The maximum shift of a host atom and defect formation energy of 9 point defects in crystals that contain phosphorus are given in the table below. None of these values is measured: each was calculated with PBEsol in VASP 6.6.1.

<table>
<tr><th>crystal</th><th>crystal structure</th><th>defect</th><th>max. shift of a host atom (Å)</th><th>defect formation energy (eV)</th></tr>
<tr><td>In5AsP4</td><td>Cm</td><td>P vacancy (site 2 of 4), cell of 29 atoms</td><td>0.70</td><td>2.56</td></tr>
<tr><td>Al4As3P</td><td>Pmm2</td><td>As-on-Al antisite (next to 2 As and 2 P), cell of 32 atoms</td><td>0.18</td><td>2.33</td></tr>
<tr><td>Al6SbAs3P2</td><td>Cm</td><td>Sb-on-Al antisite (site 2 of 4), cell of 36 atoms</td><td>0.35</td><td>2.31</td></tr>
<tr><td>In3As2P</td><td>I-4m2</td><td>In-on-P antisite, −1.5% biaxial strain in the (001) plane, cell of 30 atoms</td><td>0.26</td><td>2.16</td></tr>
<tr><td>CuP2</td><td>P2_1/c</td><td>Cu-on-P antisite (5-fold site), cell of 24 atoms</td><td>0.38</td><td>1.86</td></tr>
<tr><td>AlP</td><td>wurtzite</td><td>P-on-Al antisite, cell of 36 atoms</td><td>0.07</td><td>1.63</td></tr>
<tr><td>Al2AsP</td><td>Cm</td><td>P-on-As antisite, −3.6% biaxial strain in the (11-20) plane, cell of 36 atoms</td><td>0.06</td><td>-0.41</td></tr>
<tr><td>Mg3Sb2P4</td><td>P-43m</td><td>Sb vacancy (site 1 of 2), cell of 35 atoms</td><td>0.14</td><td>-0.61</td></tr>
<tr><td>Al3In2P5</td><td>R3m</td><td>Al-on-In antisite (site 1 of 2), cell of 30 atoms</td><td>0.15</td><td>-0.88</td></tr>
</table>

The data suggest that the maximum shift of a host atom tends to increase with the defect formation energy, even if not every crystal follows this. The As-on-Al antisite in Al4As3P goes against this. Its defect formation energy is higher than that of the Cu-on-P antisite in CuP2 (2.33 eV against 1.86 eV), yet its maximum shift of a host atom is smaller (0.18 Å against 0.38 Å). Likewise, the P-on-Al antisite in AlP has a higher defect formation energy than the Al-on-In antisite in Al3In2P5 (1.63 eV and -0.88 eV respectively), but the maximum shift of a host atom of the P-on-Al antisite in AlP is smaller, with 0.07 Å against 0.15 Å. Of the crystals in the table, the P vacancy in In5AsP4 has the largest maximum shift of a host atom (0.70 Å) and the P-on-As antisite in Al2AsP has the smallest maximum shift of a host atom (0.06 Å). The mean maximum shift of a host atom is 0.16 Å for the 5 crystals that contain aluminium and 0.37 Å for all the others. Only neutral defects are considered, and their energies assume that atoms are exchanged with the pure elements.